Calculated density of states near the Fermi level and mean nearest-neighbour distance for films with (100) faces

The following table gathers the density of states near the Fermi level and mean nearest-neighbour distance of 14 films with (100) faces. All values come from calculations with LDA, carried out in SIESTA 5.4.2.

```json
[
  {"crystal": "Li5Al9In6(100)", "crystal structure": "–", "film": "10 Å, In at the surface", "DOS within 0.2 eV of the Fermi level (states/eV per atom)": 0.37, "mean nearest-neighbour distance (Å)": 2.81},
  {"crystal": "PdBiSb(100)", "crystal structure": "P-1", "film": "8.0 Å", "DOS within 0.2 eV of the Fermi level (states/eV per atom)": 0.51, "mean nearest-neighbour distance (Å)": 2.70},
  {"crystal": "Sc2Ni2Sn(100)", "crystal structure": "P4/mbm", "film": "7.0 Å", "DOS within 0.2 eV of the Fermi level (states/eV per atom)": 0.72, "mean nearest-neighbour distance (Å)": 2.51},
  {"crystal": "HfFe2Ni2W(100)", "crystal structure": "–", "film": "8 Å, Fe at the surface", "DOS within 0.2 eV of the Fermi level (states/eV per atom)": 1.14, "mean nearest-neighbour distance (Å)": 2.47},
  {"crystal": "Ni3PdPt(100)", "crystal structure": "–", "film": "8 Å, Pd at the surface", "DOS within 0.2 eV of the Fermi level (states/eV per atom)": 1.57, "mean nearest-neighbour distance (Å)": 2.44},
  {"crystal": "NbNi3(100)", "crystal structure": "Pmmn", "film": "4.2 Å", "DOS within 0.2 eV of the Fermi level (states/eV per atom)": 0.90, "mean nearest-neighbour distance (Å)": 2.41},
  {"crystal": "TiNiSi2(100)", "crystal structure": "–", "film": "8 Å, Ti at the surface", "DOS within 0.2 eV of the Fermi level (states/eV per atom)": 0.46, "mean nearest-neighbour distance (Å)": 2.37},
  {"crystal": "Ni4Si3Ge(100)", "crystal structure": "–", "film": "10 Å, Ge at the surface", "DOS within 0.2 eV of the Fermi level (states/eV per atom)": 0.42, "mean nearest-neighbour distance (Å)": 2.28},
  {"crystal": "NiAs2(100)", "crystal structure": "Pnnm", "film": "9.5 Å", "DOS within 0.2 eV of the Fermi level (states/eV per atom)": 0.35, "mean nearest-neighbour distance (Å)": 2.27},
  {"crystal": "AlNi4Si3(100)", "crystal structure": "–", "film": "10 Å, Al at the surface", "DOS within 0.2 eV of the Fermi level (states/eV per atom)": 0.44, "mean nearest-neighbour distance (Å)": 2.27},
  {"crystal": "Co2AuRe3B3(100)", "crystal structure": "–", "film": "8 Å, Au at the surface", "DOS within 0.2 eV of the Fermi level (states/eV per atom)": 0.67, "mean nearest-neighbour distance (Å)": 2.15},
  {"crystal": "Ir2SeO3(100)", "crystal structure": "–", "film": "9 Å, Se at the surface", "DOS within 0.2 eV of the Fermi level (states/eV per atom)": 0.61, "mean nearest-neighbour distance (Å)": 2.01},
  {"crystal": "VO2(100)", "crystal structure": "rutile", "film": "4.5 Å", "DOS within 0.2 eV of the Fermi level (states/eV per atom)": 0.41, "mean nearest-neighbour distance (Å)": 1.78},
  {"crystal": "CaN2(100)", "crystal structure": "–", "film": "9 Å, Ca at the surface", "DOS within 0.2 eV of the Fermi level (states/eV per atom)": 0.55, "mean nearest-neighbour distance (Å)": 1.63}
]
```

Comparing the density of states near the Fermi level with the mean nearest-neighbour distance, we find no clear pattern connecting the two for these crystals. Of the crystals in the table, Ni3PdPt(100) has the highest density of states near the Fermi level, 1.57 states/eV per atom, and NiAs2(100) the lowest, 0.35 states/eV per atom.